# The minimum direct gap, density and volume per atom of crystals that contain boron

We calculated the minimum direct gap, density and volume per atom of 16 crystals that contain boron with PW91, using SIESTA, and collect the results here. The mean atomic mass is not a result of the calculations. It follows directly from the formula.

| crystal | mean atomic mass (u) | minimum direct gap (eV) | density (g/cm³) | volume per atom (Å³) |
|---|---|---|---|---|
| B2SbAs (P3m1) | 55 | 1.0 | 5.5 | 16.532 |
| InBP2 (P-4m2) | 47 | 0.5 | 4.2 | 18.456 |
| AlIn2BN4 (I-4) | 40 | 1.5 | 5.8 | 11.560 |
| InBN2 (R3m) | 38 | 0.8 | 5.8 | 10.903 |
| AlBP2 (R3m) | 25 | 1.2 | 2.5 | 16.430 |
| ScAl2BN4 (Pm) | 21 | 2.6 | 3.4 | 10.224 |
| AlBPN (P3m1) | 21 | 1.4 | 2.9 | 11.761 |
| BPO4 (I-4) | 18 | 7.6 | 2.8 | 10.598 |
| B2PN (R3m) | 17 | 1.3 | 3.1 | 9.005 |
| B2PN (P-4m2) | 17 | 0.6 | 3.1 | 8.878 |
| AlBN2 (Cm) | 16 | 2.8 | 3.1 | 8.899 |
| AlBN2 (P3m1) | 16 | 5.0 | 3.3 | 8.392 |
| BPC2 (P222_1) | 16 | 0.9 | 3.2 | 8.515 |
| LiBO2 (P2_1/c) | 12 | 5.4 | 2.1 | 9.716 |
| BN (wurtzite) | 12 | 8.3 | 3.4 | 6.005 |
| BC2N (P222_1) | 12 | 2.2 | 3.4 | 6.007 |

Of all the crystals listed, InBP2 has the largest volume per atom (18.456 Å³) and BN the smallest (6.005 Å³). If you sort the crystals by mean atomic mass, the volume per atom mostly increases along with it, though a few crystals break the pattern. Compare B2PN (P-4m2) and LiBO2. The mean atomic mass is higher for B2PN (P-4m2) (17 u against 12 u), but the volume per atom of B2PN (P-4m2) is smaller (8.878 Å³ against 9.716 Å³), contrary to the trend. Averaged over the 10 crystals that contain nitrogen, the volume per atom is 9.163 Å³. For the rest of the table it is 13.374 Å³.

One caution: calculations of this type do not show which of these crystals can be made, and some of them exist only on paper.